Calculations with MACE 0.3.16 at the MACE-MPA-0 level furnish the shear modulus and Poisson's ratio of the 9 crystals that contain hafnium collected in the following table. The mean atomic mass is not a result of the calculations but follows directly from the chemical formula.

| crystal | structure | shear modulus (GPa) | Poisson's ratio | mean atomic mass (u) |
|---|---|---|---|---|
| Hf3MoC4 | Pm-3m | 208.22 | 0.23 | 84.9 |
| HfTiN | Cmmm | 110.02 | 0.28 | 80.1 |
| ZrHfCoNi3Si4 | P2 | 84.28 | 0.28 | 61.7 |
| ZrHfAl4O10 | Amm2 | 68.65 | 0.31 | 33.6 |
| ZrHfSiGeO8 | I-4m2 | 84.60 | 0.31 | 41.5 |
| ZrHfCo4Ge4 | Cmmm | 67.54 | 0.33 | 79.6 |
| HfC | P6_3/mmc | 74.56 | 0.34 | 95.3 |
| Ce2HfO6 | Immm | 65.39 | 0.35 | 61.6 |
| HfFeH2 | Cmmm | 57.17 | 0.36 | 59.1 |

The Poisson's ratio is highest for HfFeH2, with 0.36, and lowest for Hf3MoC4, with 0.23. There is a general tendency for the Poisson's ratio to be lower in those crystals whose shear modulus is higher. The tendency does not hold for ZrHfSiGeO8 and ZrHfCoNi3Si4. Although the shear modulus of ZrHfSiGeO8 is higher (84.60 GPa as against 84.28 GPa), its Poisson's ratio of 0.31 is higher than the 0.28 of ZrHfCoNi3Si4.